### Comparing minimum direct gap, ionisation energy and electron affinity among films with (111) faces

The table summarizes HSE06@PBE results from GPAW 26.7.0 for the minimum direct gap, ionisation energy and electron affinity of 9 films with (111) faces. The geometries were taken from an earlier relaxation carried out with r2SCAN.

\begin{tabular}{lrrrrr}
\hline
crystal & crystal structure & film & minimum direct gap (eV) & ionisation energy (eV) & electron affinity (eV) \\
\hline
CaF2(111) & fluorite & 9.4 Å & 9.0 & 9.841 & 1.10 \\
SrF2(111) & fluorite & 9.9 Å & 8.4 & 9.493 & 1.10 \\
CaCl2(111) & fluorite & 3.8 Å & 6.5 & 8.352 & 2.03 \\
Rb2S(111) & antifluorite & 13.6 Å & 2.8 & 3.637 & 0.98 \\
Cs2SnBr6(111) & Fm-3m & 18.7 Å & 2.6 & 7.070 & 4.46 \\
K2PtBr6(111) & Fm-3m & 11.5 Å & 2.4 & 7.045 & 4.71 \\
Mg3P2(111) & Pn-3m & 13.8 Å & 2.1 & 4.622 & 2.56 \\
Mg2Si(111) & antifluorite & 3.7 Å & 1.6 & 3.875 & 2.57 \\
Rb2PtI6(111) & Fm-3m & 12.9 Å & 1.4 & 6.069 & 4.67 \\
\hline
\end{tabular}

Of all entries, K2PtBr6(111) shows the largest electron affinity, 4.71 eV, and Rb2S(111) the smallest, 0.98 eV. The minimum direct gap and the electron affinity tend to run counter to each other, with a larger minimum direct gap generally accompanied by a smaller electron affinity. Still, there are departures from the trend, such as Cs2SnBr6(111) and Mg3P2(111). Here Cs2SnBr6(111) has the larger minimum direct gap, at 2.6 eV against 2.1 eV, while its electron affinity is larger, at 4.46 eV against 2.56 eV. The tendency fails for K2PtBr6(111) and Mg2Si(111) too. Here K2PtBr6(111) is the one with the larger minimum direct gap, 2.4 eV as opposed to 1.6 eV, while its electron affinity is larger than that of Mg2Si(111) (4.71 eV and 2.57 eV).